The table lists the basal-plane phonon-limited resistivity at 300 K, electron mean free path at 300 K and density of 12 crystals that contain niobium, calculated with PBEsol in the unnamed plane-wave code.

| crystal | structure | basal-plane phonon-limited resistivity at 300 K (μΩ cm) | electron mean free path at 300 K (nm) | density (g/cm³) |
|---|---|---|---|---|
| Nb2W | P-3m1 | 9.2 | 7.2 | 12.21 |
| Nb7W | I4/mmm | 14.7 | 3.6 | 10.05 |
| TaNb5N6 | P-6m2 | 16.9 | 14.6 | 9.67 |
| HfNb3N4 | P-6m2 | 17.8 | 12.5 | 10.00 |
| TiNbCo6 | P-6m2 | 17.9 | 5.6 | 9.09 |
| TiNbCu | P4/nmm | 19.1 | 3.6 | 7.51 |
| Ti3NbAl2N2 | P3m1 | 20.1 | 6.2 | 5.03 |
| HfNbN | P4/nmm | 21.5 | 5.6 | 11.46 |
| Nb3In | P4/mmm | 22.4 | 6.2 | 8.90 |
| Nb4Si2CN | P-3m1 | 25.6 | 5.4 | 6.96 |
| Nb4Al3 | P6/mmm | 79.6 | 2.1 | 6.52 |
| HfTi2NbN4 | P-6m2 | 84.9 | 4.0 | 8.66 |

As a tendency, a higher basal-plane phonon-limited resistivity at 300 K goes with a lower density. Compare HfTi2NbN4 with Ti3NbAl2N2: the basal-plane phonon-limited resistivity at 300 K is 84.9 μΩ cm against 20.1 μΩ cm, so higher for HfTi2NbN4, while the density of HfTi2NbN4 is higher, 8.66 g/cm³ against 5.03 g/cm³. The mean density is 7.57 g/cm³ over the 4 crystals that contain titanium and 9.47 g/cm³ over the remainder.